# Table of elastic constant C13, elastic constant C12 and lattice parameter c for crystals of space group R3

The table holds 8 crystals of space group R3 with their elastic constant C13, elastic constant C12 and lattice parameter c, all calculated with Stillinger-Weber using LAMMPS 22 Jul 2025.

```
crystal     C13 (GPa)  C12 (GPa)  c (Å)
Hg6Se5S          38.3      42.27  20.94
Cd6Se5S          29.8      34.04  20.83
Cd6TeSeS4        30.1      34.42  20.72
Hg3SeS2          44.3      49.00  20.55
ZnCd5Se4S2       33.5      35.69  20.48
Zn6TeSe5         45.2      50.27  19.93
Zn5CdSe4S2       49.2      57.60  19.61
Zn3TeS2          58.1      80.85  19.61
```

Zn3TeS2 has the highest elastic constant C12 in the table (80.85 GPa), and Cd6Se5S has the lowest elastic constant C12 (34.04 GPa). Here the elastic constant C12 follows the elastic constant C13 without exception: both give the same order of crystals. The 4 crystals that contain zinc have a mean elastic constant C12 of 56.10 GPa, the others one of 39.93 GPa.